We calculated the density and shear modulus of 19 crystals that contain hafnium. The method was PET-OMat-S. The program was UPET. The results are collected in the table below.

| crystal | density (g/cm³) | shear modulus (GPa) |
|---|---|---|
| Hf2NiPtGe2 (P-4m2) | 11.50 | 68.71 |
| HfSnS4 (Imma) | 4.91 | 24.40 |
| ZrHfNb2N4 (Pmc2_1) | 9.35 | 145.51 |
| HfTaSi4 (F222) | 8.47 | 105.93 |
| LuZrHf2 (Pmm2) | 10.84 | 54.15 |
| BaHfPCl (R3m) | 6.24 | 19.36 |
| HfNb5B4 (P4/m) | 8.70 | 152.24 |
| Hf4VN5 (R-3m) | 12.43 | 136.55 |
| HfTa3Si4 (Pmm2) | 10.46 | 56.54 |
| Zr2Hf3CrN6 (P2/m) | 10.38 | 129.48 |
| ZrHf4C5 (I4/mmm) | 11.37 | 165.33 |
| Hf2CoNi3Si4 (C222) | 8.67 | 73.97 |
| Y3Hf3CoHg2 (Amm2) | 9.82 | 21.25 |
| HfMoP2 (Imm2) | 8.65 | 86.99 |
| Zr2HfSi3N8 (P1) | 5.52 | 74.19 |
| HfTaC2 (P-4m2) | 10.64 | 60.51 |
| Hf2SiPbO8 (Imm2) | 8.35 | 75.58 |
| ZrHfMo2O8 (Pmmm) | 7.60 | 133.93 |
| Ba2ZrHfO6 (P4/mmm) | 7.09 | 95.85 |

The shear modulus does not rise or fall in any clear way with the density. For these crystals, the two seem unrelated. A similar density does not mean a similar shear modulus. HfNb5B4 has 8.70 g/cm³ and HfMoP2 has 8.65 g/cm³. Yet their shear modulus values are 152.24 GPa and 86.99 GPa.